## Crystals that contain zinc: band gaps

Using SIESTA 5.4.2 with WC, we computed the band gaps of 8 crystals that contain zinc. The table gives the values. The crystal structures had been relaxed with PBE before these calculations. Unlike the other columns, the mean atomic mass followed directly from the formula.

| crystal | band gap (eV) | mean atomic mass (u) |
|---|---|---|
| MnZnTeSe (P3m1) | 0.000 | 82 |
| ZnFeNiSn (P4mm) | 0.000 | 75 |
| MgZn3Se4 (P3m1) | 1.436 | 67 |
| ZnAl2Se4 (spinel) | 1.485 | 62 |
| MgZn3S4 (P3m1) | 2.255 | 44 |
| MgZn3O4 (P3m1) | 1.131 | 36 |
| Ca4ZnO5 (I4/mmm) | 2.505 | 31 |
| MgZnO2 (P3m1) | 1.753 | 30 |

The mean atomic mass and the band gap mostly moved in opposite directions: where the mean atomic mass was higher, the band gap was usually smaller. Comparing ZnAl2Se4 with MgZn3O4 gave an exception. ZnAl2Se4 had a higher mean atomic mass, 62 u against 36 u, and still a band gap that was larger, 1.485 eV against 1.131 eV. The band gap showed no steady trend along MgZn3O4 1.131 eV, MgZn3S4 2.255 eV, MgZn3Se4 1.436 eV, a series in which one element was replaced by the next one down its group.

Band gaps from WC tend to be smaller than measured band gaps.